# Shear modulus, band gap and volume per atom of crystals that contain selenium

For 19 crystals that contain selenium, the shear modulus, band gap and volume per atom below were calculated with r2SCAN using GPAW.

```
crystal        structure  shear modulus (GPa)  band gap (eV)  volume per atom (Å³)
NbCu3Se4           I-42m                 16.1           0.32                  21.9
Zn3Te2Se           I-4m2                 27.1           1.63                  26.4
Ga2AgAsSe2         I-4m2                 23.9           0.33                  24.3
Hg3TeSeS            P3m1                 12.6           0.00                  30.5
Hg4SeS3            P-43m                 13.2           0.00                  27.1
Mg3HgSe2S2          P3m1                 17.2           1.61                  25.4
Au2Se              Pn-3m                  2.4           2.01                  28.6
Ga2SiSe            I-42d                 37.5           1.40                  23.3
ZnCd2Te2Se          P3m1                 17.7           0.86                  30.6
AlCdCuHgSe4          I-4                 21.0           0.46                  25.2
Ga2TeSeS              Cc                 20.6           2.25                  27.5
ZnIn2Se2S2          Cmm2                 22.7           1.47                  25.6
NaGa2AgSe4           I-4                 12.4           1.51                  25.8
MgZn3Se4           P-4m2                 26.0           2.17                  23.5
Cs8TeSeS2           C2/m                  4.8           2.20                  50.0
BeSe         zinc blende                 56.6           3.13                  17.3
PtSe           rock salt                 37.6           0.00                  18.1
ZnHgSeS             Pmm2                 20.9           0.55                  24.2
ZnHgTeSe            Pmm2                 18.6           0.27                  28.7
```

The highest shear modulus belongs to BeSe (56.6 GPa), the lowest shear modulus to Au2Se (2.4 GPa). As a rule, the shear modulus is lower where the volume per atom is larger. The tendency fails for Zn3Te2Se compared with NbCu3Se4: volume per atom 26.4 Å³ against 21.9 Å³, yet shear modulus 27.1 GPa against 16.1 GPa, so its shear modulus is higher despite its larger volume per atom.